For 8 crystals of three elements we calculated the effective electron mass and band gap with revPBE, running VASP 6.6.1, and the results are summarised below. Relaxation of the structures had been done with PBE ahead of these runs.

<table>
<tr><th>crystal</th><th>structure</th><th>electron mass (mₑ)</th><th>band gap (eV)</th></tr>
<tr><td>LuSc3O6</td><td>R3</td><td>1.971</td><td>4.405</td></tr>
<tr><td>SnSiO4</td><td>P2_1</td><td>0.635</td><td>3.088</td></tr>
<tr><td>Y2GaH9</td><td>P-3m1</td><td>0.899</td><td>2.273</td></tr>
<tr><td>Sc2GaH9</td><td>P-3m1</td><td>1.294</td><td>2.096</td></tr>
<tr><td>AgBiO2</td><td>C2/c</td><td>0.486</td><td>1.234</td></tr>
<tr><td>Li7InO4</td><td>C2/m</td><td>0.667</td><td>0.795</td></tr>
<tr><td>MoTeO6</td><td>I4/m</td><td>0.316</td><td>0.612</td></tr>
<tr><td>InCu7O4</td><td>C2/m</td><td>0.221</td><td>0.540</td></tr>
</table>

Crystals with a larger effective electron mass tend to have a larger band gap as well. One exception is Sc2GaH9, whose effective electron mass of 1.294 mₑ is larger than the 0.635 mₑ of SnSiO4, whilst its band gap, 2.096 eV, is smaller than 3.088 eV. Of these crystals, LuSc3O6 has the largest band gap, at 4.405 eV, whilst InCu7O4 has the smallest band gap, at 0.540 eV.